Below are 10 single layers that contain sulfur. For each one the band gap and mean nearest-neighbour distance were calculated with r2SCAN, using GPAW 26.7.0.

```
crystal     band gap (eV)  mean nearest-neighbour distance (Å)
Ga4Te3S             1.565                                2.500
ReTeS               0.000                                2.496
NbMoSe3S            0.000                                2.495
Zr3PtSeS7           0.980                                2.484
Pt3SnSe6S2          1.234                                2.477
Pt2SnSe4S2          1.922                                2.468
Mo4Te2SeS5          1.491                                2.463
Ga6Te2Se3S          2.319                                2.452
ReMoS4              0.000                                2.380
BeSiCS              0.694                                1.892
```

The mean nearest-neighbour distance ranges from 1.892 Å for BeSiCS to 2.500 Å for Ga4Te3S. Is the band gap related to the mean nearest-neighbour distance here? The table shows no clear link. Compare Zr3PtSeS7 with Pt2SnSe4S2. The mean nearest-neighbour distance is almost equal, 2.484 Å and 2.468 Å. But the band gap is 0.980 eV for Zr3PtSeS7 and 1.922 eV for Pt2SnSe4S2.